Here are 9 point defects in crystals that contain gallium, each with its distance to the site's neighbours and substitution energy. The numbers come from calculations with r2SCAN, run in the unnamed code.

```
crystal     crystal structure                      defect  mean distance to neighbours (Å)  substitution energy (eV)
Ta2GaC               P6_3/mmc  Zn-doped, cell of 32 atoms                           2.9592                     0.405
GaInSb2                   R3m  Pb-doped, cell of 32 atoms                           2.9258                     1.123
V2GaC                P6_3/mmc  Al-doped, cell of 32 atoms                           2.8068                     0.024
GaAs              zinc blende  Na-doped, cell of 32 atoms                           2.6830                     2.412
Ga6Sb3As2P                 Cm  Sn-doped, cell of 24 atoms                           2.5974                     0.725
GaAlAs2                  P3m1  Cd-doped, cell of 48 atoms                           2.5855                     1.272
GaIn2AsP2                  Cm  Cd-doped, cell of 36 atoms                           2.5671                     1.051
Ga2In2AsN3                R3m  Pb-doped, cell of 32 atoms                           2.2994                     2.212
Ba2NbGaO6              P4/mmm   F-doped, cell of 40 atoms                           2.2268                    −0.922
```

Sorting the crystals by substitution energy does not sort them by distance to the site's neighbours in any recognisable way. Of all the crystals here, Na-doped GaAs has the highest substitution energy, at 2.412 eV. F-doped Ba2NbGaO6 has the lowest, at −0.922 eV. These are neutral defects. The energies take the pure elements as the source and sink of atoms.